This table covers 15 crystals of the Cu3Au type. Their mean nearest-neighbour distance and Fermi velocity come from LDA calculations run in VASP.

| crystal | mean nearest-neighbour distance (Å) | mean Fermi velocity (×10⁵ m/s) |
|---|---|---|
| Ce3In | 3.274 | 1.26 |
| Mn3Ge | 2.517 | 1.99 |
| Pd3Pb | 2.832 | 2.17 |
| FeCo3 | 2.395 | 2.37 |
| LiFe3 | 2.428 | 3.25 |
| ScPt3 | 2.780 | 4.02 |
| HfRh3 | 2.732 | 4.41 |
| AgPt3 | 2.771 | 4.42 |
| ZnPt3 | 2.727 | 4.62 |
| VIr3 | 2.676 | 4.71 |
| HfZn3 | 2.779 | 4.92 |
| LuMg3 | 3.192 | 5.25 |
| Li3Sb | 2.895 | 5.67 |
| Al3Rh | 2.700 | 6.33 |
| ZrAl3 | 2.860 | 7.17 |

Ce3In has the largest mean nearest-neighbour distance, 3.274 Å, while FeCo3 has the smallest, 2.395 Å. The Fermi velocity and the mean nearest-neighbour distance vary here without an evident connection.